# Crystals that contain iron compared by density and net spin moment per atom

Unnamed-code calculations with PBE gave the density and net spin moment per atom of the 13 crystals that contain iron in the table.

\begin{tabular}{lrrr}
\hline
crystal & structure & density (g/cm³) & net moment per atom (μB) \\
\hline
NaFeAsO4 & Pnma & 4.06 & 0.6 \\
Al2FeNi & Heusler & 5.89 & 0.1 \\
Fe2RuBiO6 & R3 & 7.26 & 0.1 \\
Fe3NiPt & P2/c & 11.07 & 1.8 \\
MnFeCoNi2 & Pm & 8.25 & 1.7 \\
FeNi & P4/mmm & 8.40 & 1.6 \\
FeCuC2O6 & R-3 & 4.05 & 0.5 \\
Na2CrFeF6 & C2/m & 3.57 & 0.8 \\
MnFe4Co6Ni5 & Fmmm & 8.55 & 1.6 \\
TiFe2 & P6\_3/mmc & 6.93 & 0.9 \\
Fe5Pd3Rh2 & P4/mmm & 9.77 & 1.7 \\
FePb & P2\_13 & 11.10 & 1.2 \\
Fe3C & Pnma & 7.89 & 1.4 \\
\hline
\end{tabular}

Sorting by net spin moment per atom roughly sorts by density as well, with higher densities mostly among crystals of larger net spin moment per atom. The tendency fails for MnFeCoNi2 compared with FePb. Its net spin moment per atom is larger (1.7 μB against 1.2 μB), but its density is lower (8.25 g/cm³ against 11.10 g/cm³). Averaged over the 3 crystals that contain oxygen, the density is 5.12 g/cm³, against 8.14 g/cm³ for the rest.